Crystals of two elements: calculated density of states near the Fermi level and net spin moment per atom

For 7 crystals of two elements, we calculated the density of states near the Fermi level and net spin moment per atom with PBEsol, using Elk 10.4.9, and the results are collected in the table below. All structures had previously been relaxed with PBE, a different method from the one used for the properties. The column for mean atomic mass is derived from each formula and does not depend on the calculations.

<table>
<tr><th>crystal</th><th>mean atomic mass (u)</th><th>DOS within 0.2 eV of the Fermi level (states/eV per atom)</th><th>net moment per atom (μB)</th></tr>
<tr><td>FePd (CsCl type)</td><td>81</td><td>2.544</td><td>0.00</td></tr>
<tr><td>MnRh (CsCl type)</td><td>79</td><td>0.808</td><td>2.04</td></tr>
<tr><td>CoGe (CsCl type)</td><td>66</td><td>0.677</td><td>0.38</td></tr>
<tr><td>MnNi3 (Cu3Au type)</td><td>58</td><td>1.117</td><td>1.17</td></tr>
<tr><td>AlNi3 (Cu3Au type)</td><td>51</td><td>0.903</td><td>0.18</td></tr>
<tr><td>CoSi (CsCl type)</td><td>44</td><td>0.881</td><td>0.27</td></tr>
<tr><td>TiSi2 (fluorite)</td><td>35</td><td>1.143</td><td>0.00</td></tr>
</table>

The net spin moment per atom and the density of states near the Fermi level largely run against each other, so a larger net spin moment per atom mostly comes with a lower density of states near the Fermi level. The trend does not hold for MnNi3 and CoSi. Although the net spin moment per atom of MnNi3, 1.17 μB, is larger than that of CoSi, 0.27 μB, its density of states near the Fermi level is higher, at 1.117 states/eV per atom against 0.881 states/eV per atom.